## Calculated density and density of states near the Fermi level of crystals that contain tungsten

Calculated values of density and density of states near the Fermi level are reported here for 13 crystals that contain tungsten. They were obtained with VASP at the rev-vdW-DF2 level.

```
crystal    structure  density (g/cm³)  DOS within 0.2 eV of the Fermi level (states/eV per atom)
WSi2          I4/mmm              9.8                                                       0.09
WSn2Se3S3       P3m1              6.1                                                       0.22
TiW3Si5           Cm              9.7                                                       0.23
WO2           rutile             10.7                                                       0.26
WPH            P-6m2             10.6                                                       0.28
ReWTe2S2       P-6m2              8.8                                                       0.32
TaWS4          P-6m2              7.3                                                       0.39
TaW2Se4S2       P3m1              8.6                                                       0.44
CuWSe4          P2/m              7.4                                                       0.48
ReW2S6            Cm              7.8                                                       0.50
TaWSe4          P2/m              8.9                                                       0.50
Al3NiW          I4mm              7.6                                                       0.64
WBiBr          P-6m2             11.2                                                       0.85
```

The density ranges from 6.1 g/cm³ for WSn2Se3S3 to 11.2 g/cm³ for WBiBr. For the crystals considered here, knowing the density gives little indication of the density of states near the Fermi level. The mean density is 7.7 g/cm³ for the 5 crystals that contain sulfur and 9.5 g/cm³ for those that do not.